# Density, formation energy and mean nearest-neighbour distance for a set of crystals of space group Pm that contain germanium

Below are 9 crystals of space group Pm that contain germanium. Their density, formation energy and mean nearest-neighbour distance were calculated using PET-OMat-S as implemented in UPET.

```
crystal       density (g/cm³)  formation energy (eV/atom)  mean nearest-neighbour distance (Å)
Si4GeSn2C                 4.2                      0.2859                                2.220
Co3Mo3Si2Ge2              7.8                     -0.1916                                2.334
Co2NiPtGe4                9.6                     -0.2955                                2.392
Ni2Pt2SiGe3              10.5                     -0.4258                                2.404
CoPt5Si5Ge               11.9                     -0.5287                                2.421
Si3Ge5                    4.1                      0.0240                                2.423
Pd2Ir2Si3Ge              10.3                     -0.5714                                2.442
ZrPt7Si5Ge3              11.4                     -0.5685                                2.497
SiGe3Sn4                  5.1                      0.0958                                2.595
```

Of these crystals, Si4GeSn2C has the highest formation energy, at 0.2859 eV/atom, whilst Pd2Ir2Si3Ge has the lowest formation energy, at -0.5714 eV/atom. In most cases a crystal with a higher density has a lower formation energy. Compare CoPt5Si5Ge and Pd2Ir2Si3Ge: 11.9 g/cm³ against 10.3 g/cm³ for the density, but -0.5287 eV/atom against -0.5714 eV/atom for the formation energy, so the formation energy of CoPt5Si5Ge is higher despite its higher density. Of the crystals listed, 4 contain platinum. Their mean formation energy is -0.4546 eV/atom, compared with -0.0715 eV/atom for the rest.